The table below lists the density and mean nearest-neighbour distance of 10 elemental crystals, all of which were calculated with rev-vdW-DF2 in Quantum ESPRESSO.

| crystal | structure | density (g/cm³) | mean nearest-neighbour distance (Å) |
|---|---|---|---|
| N | Immm | 1.066 | 1.105 |
| P | P4_2/mnm | 2.844 | 2.085 |
| Ge | diamond | 5.188 | 2.472 |
| Si | Pm-3m | 2.842 | 2.541 |
| Se | C2/m | 5.785 | 2.670 |
| Si | bcc | 3.116 | 2.689 |
| I | Cmce | 5.145 | 2.830 |
| Au | fcc | 18.673 | 2.915 |
| Te | Cmmm | 6.565 | 3.165 |
| Sn | I4/mmm | 7.108 | 3.339 |

The mean nearest-neighbour distance and the density broadly rise together: crystals whose mean nearest-neighbour distance is larger usually also have a higher density. Not all crystals follow the trend, as Si (bcc) and Ge show. The mean nearest-neighbour distance is larger for Si (bcc) (2.689 Å versus 2.472 Å), but the density of Si (bcc), 3.116 g/cm³, is lower than that of Ge, 5.188 g/cm³.